**Point defects in crystals that contain aluminium: defect formation energy, outward shift of the neighbours and maximum shift of a host atom**

I ran MACE-MPA-0 calculations in MACE on 6 point defects in crystals that contain aluminium, and the table below collects their defect formation energy, outward shift of the neighbours and maximum shift of a host atom.

<table>
<tr><th>crystal</th><th>crystal structure</th><th>defect</th><th>defect formation energy (eV)</th><th>mean outward shift of neighbours (Å)</th><th>max. shift of a host atom (Å)</th></tr>
<tr><td>Al2GaN3</td><td>Cmc2_1</td><td>N-on-Al antisite (site 2 of 2), cell of 24 atoms</td><td>9.133</td><td>0.01</td><td>0.37</td></tr>
<tr><td>AlAs</td><td>wurtzite</td><td>Al vacancy, cell of 71 atoms</td><td>3.517</td><td>-0.19</td><td>0.20</td></tr>
<tr><td>Ti2AlPt2As</td><td>Pmn2_1</td><td>Al-on-Ti antisite (next to 2 Al, 3 As, 6 Pt and 4 Ti), cell of 24 atoms</td><td>1.619</td><td>0.00</td><td>0.09</td></tr>
<tr><td>Al3Co</td><td>P4/mmm</td><td>Co vacancy, cell of 31 atoms</td><td>0.901</td><td>-0.03</td><td>0.10</td></tr>
<tr><td>ScAl7N8</td><td>Pm</td><td>Sc-on-Al antisite (site 4 of 7), cell of 32 atoms</td><td>0.040</td><td>0.12</td><td>0.14</td></tr>
<tr><td>Al6As5P</td><td>P3m1</td><td>P-on-As antisite (site 4 of 5), cell of 36 atoms</td><td>-0.292</td><td>-0.07</td><td>0.08</td></tr>
</table>

Where the maximum shift of a host atom is larger, the defect formation energy is usually higher too. I note an exception in the Sc-on-Al antisite in ScAl7N8 and the Al-on-Ti antisite in Ti2AlPt2As. The maximum shift of a host atom is 0.14 Å for the Sc-on-Al antisite in ScAl7N8 and 0.09 Å for the Al-on-Ti antisite in Ti2AlPt2As, and the defect formation energy is 0.040 eV and 1.619 eV, so the defect formation energy of the Sc-on-Al antisite in ScAl7N8 is lower. I find the largest maximum shift of a host atom for the N-on-Al antisite in Al2GaN3 (0.37 Å) and the smallest for the P-on-As antisite in Al6As5P (0.08 Å). I treat the defects as neutral, with energies for exchange of atoms with the pure elements.